**Table of formation energy, volume per atom and density, crystals of four elements**

This table holds calculated formation energy, volume per atom and density for 12 crystals of four elements. The method was r2SCAN, and the program was the unnamed code. Mean atomic mass comes from the formula, not from the calculations.

```
crystal      structure  formation energy (eV/atom)  volume per atom (Å³)  mean atomic mass (u)  density (g/cm³)
HfCo2SiGe         Cmcm                     -0.5186                 13.60                  79.4            9.694
Al2CuAsTe2       I-4m2                     -0.4790                 25.80                  74.6            4.803
ZrTa2Nb2N5      I4/mmm                     -1.2367                 11.02                  70.9           10.688
Ni3Pt5Si7Ge         Pm                     -0.5804                 14.12                  88.8           10.445
Ga4GeSb2Se       I-42m                     -0.2666                 26.33                  84.3            5.313
AlInSbAs3         Imm2                     -0.1087                 28.36                  81.4            4.766
HfTaNb2N4         P3m1                     -1.4091                 10.85                  75.2           11.503
Ba3Zr2SnO9        Cmmm                     -3.2334                 14.61                  57.1            6.496
Ba3HfPb2O9      P4/mmm                     -2.4821                 15.34                  76.6            8.289
In5Sb2AsP2          Cm                     -0.2947                 29.80                  95.4            5.318
Ga3AuAs2Se2      P-4m2                     -0.4015                 23.74                  89.2            6.242
Ba3TaPb2O9      P4/mmm                     -2.4052                 15.67                  76.8            8.134
```

Top of the range in volume per atom: In5Sb2AsP2, 29.80 Å³. Bottom: HfTaNb2N4, 10.85 Å³. In most cases, where the density is higher, the volume per atom is smaller.

Compare In5Sb2AsP2 and Al2CuAsTe2. In5Sb2AsP2 has the higher density, 5.318 g/cm³ against 4.803 g/cm³. Its volume per atom, 29.80 Å³, is still larger than the 25.80 Å³ of Al2CuAsTe2. In5Sb2AsP2 takes more room per atom than Al2CuAsTe2. Its mean atomic mass is higher, 95.4 u against 74.6 u. Since density is mass over volume per atom, In5Sb2AsP2 ends up denser. The 3 crystals that contain antimony have a mean volume per atom of 28.16 Å³. The rest average 16.08 Å³.